Calculated with r2SCAN in VASP 6.6.1: formation energy, mean nearest-neighbour distance and band gap of 9 crystals of space group Pm that contain selenium. Mean atomic masses come from the formulas, not from the calculations.

```
crystal,formation energy (eV/atom),mean atomic mass (u),mean nearest-neighbour distance (Å),band gap (eV)
Cu3AgP4Se4,-0.151,61.5,2.2470,0.00
Sn2Te3Se,-0.188,116.5,2.8418,0.00
Bi4Se3SI4,-0.560,134.4,2.8655,1.89
Zn4Cd4Te5Se3,-0.629,99.1,2.5905,1.04
Zn2SeS,-0.903,60.4,2.3633,2.10
Cd2Hg6Te6SeS,-0.288,144.1,2.7273,0.00
Bi4SeS3I4,-0.562,126.6,2.8186,2.03
Cd2Pb2TeSe2S,-0.590,119.6,2.7908,0.64
Pb8TeSe3S4,-0.645,134.4,3.0189,0.60
```

Pb8TeSe3S4 has the largest mean nearest-neighbour distance in the table, 3.0189 Å. Cu3AgP4Se4 has the smallest, 2.2470 Å. Sorting by mean nearest-neighbour distance brings out a trend. A larger mean nearest-neighbour distance generally means a higher mean atomic mass. The tendency does not always hold. For Sn2Te3Se, the mean nearest-neighbour distance is larger than for Cd2Hg6Te6SeS (2.8418 Å against 2.7273 Å), and still its mean atomic mass is lower (116.5 u against 144.1 u).